For 16 crystals that contain oxygen, the minimum direct gaps were computed with PBE in CP2K. The table shows them. Before these calculations, the structures were relaxed with PBEsol, a different method. The mean atomic masses are taken from the formulas and were not calculated. Some of these crystals exist only on paper, and calculations like these do not tell whether all of them can be made.

```json
[
  {"crystal": "Mg3Cd5O8 (P3m1)", "minimum direct gap (eV)": 0.18, "mean atomic mass (u)": 47.68},
  {"crystal": "SrTi2PbO6 (I4mm)", "minimum direct gap (eV)": 2.03, "mean atomic mass (u)": 48.65},
  {"crystal": "ZrHfTi2O8 (Pmmm)", "minimum direct gap (eV)": 2.08, "mean atomic mass (u)": 41.12},
  {"crystal": "Hf3SnO8 (Cmmm)", "minimum direct gap (eV)": 2.23, "mean atomic mass (u)": 65.18},
  {"crystal": "SrCaTi2O6 (I-42m)", "minimum direct gap (eV)": 2.24, "mean atomic mass (u)": 31.94},
  {"crystal": "Sc2Pb3O5F2 (I4/mmm)", "minimum direct gap (eV)": 2.43, "mean atomic mass (u)": 69.13},
  {"crystal": "Ba3Ti2SnO9 (Cmm2)", "minimum direct gap (eV)": 2.48, "mean atomic mass (u)": 51.36},
  {"crystal": "ZrHfPb2O6 (I4mm)", "minimum direct gap (eV)": 2.59, "mean atomic mass (u)": 78.01},
  {"crystal": "ZrCdO3 (R3c)", "minimum direct gap (eV)": 2.67, "mean atomic mass (u)": 50.33},
  {"crystal": "Zr2TlSbO6 (Amm2)", "minimum direct gap (eV)": 2.71, "mean atomic mass (u)": 60.46},
  {"crystal": "Li4TeSeO8 (Amm2)", "minimum direct gap (eV)": 2.81, "mean atomic mass (u)": 25.88},
  {"crystal": "BaZr2SnO6 (P4/mmm)", "minimum direct gap (eV)": 3.11, "mean atomic mass (u)": 53.45},
  {"crystal": "Li2ZrTeO6 (R3)", "minimum direct gap (eV)": 3.21, "mean atomic mass (u)": 32.87},
  {"crystal": "LaScNb2O8 (I-4)", "minimum direct gap (eV)": 3.52, "mean atomic mass (u)": 41.47},
  {"crystal": "CaLiNbSnO6 (F-43m)", "minimum direct gap (eV)": 3.55, "mean atomic mass (u)": 35.46},
  {"crystal": "Y3TaO7 (C222_1)", "minimum direct gap (eV)": 3.88, "mean atomic mass (u)": 50.88}
]
```

The minimum direct gap does not follow the mean atomic mass in any clear way in this set. The minimum direct gap ranges from 0.18 eV for Mg3Cd5O8 to 3.88 eV for Y3TaO7.